The table lists the elastic constant C44, formation energy and Poisson's ratio of 11 crystals of space group P4/nmm, as calculated with r2SCAN in the unnamed plane-wave code. Unlike the other values, the mean atomic mass follows from the chemical formula.

| crystal | C44 (GPa) | mean atomic mass (u) | formation energy (eV/atom) | Poisson's ratio |
|---|---|---|---|---|
| CsMgBi | 6.3 | 122 | −0.6324 | 0.242 |
| RbMgBi | 8.5 | 106 | −0.6193 | 0.240 |
| KMgBi | 10.6 | 91 | −0.6256 | 0.234 |
| NaMgBi | 12.6 | 85 | −0.5295 | 0.252 |
| LiAlSi | 22.3 | 21 | −0.1731 | 0.278 |
| TaNb | 36.6 | 137 | −0.0022 | 0.383 |
| YTiGa | 48.5 | 69 | −0.4934 | 0.265 |
| TaNbN | 90.9 | 96 | −0.8156 | 0.314 |
| WSiAs | 96.5 | 96 | −0.0505 | 0.291 |
| HfNbN | 117.4 | 95 | −1.2351 | 0.270 |
| TaPd | 118.6 | 144 | −0.3759 | 0.352 |

Among the crystals listed, TaNb has the highest Poisson's ratio, at 0.383, and KMgBi the lowest, at 0.234. The elastic constant C44 is mostly higher where the Poisson's ratio is higher. An exception is formed by TaNb and HfNbN: the Poisson's ratio of TaNb (0.383) is higher than that of HfNbN (0.270), yet its elastic constant C44 (36.6 GPa) is lower than that of HfNbN (117.4 GPa). A mean Poisson's ratio of 0.350 is found for the 3 crystals that contain tantalum, compared with 0.259 for the remainder.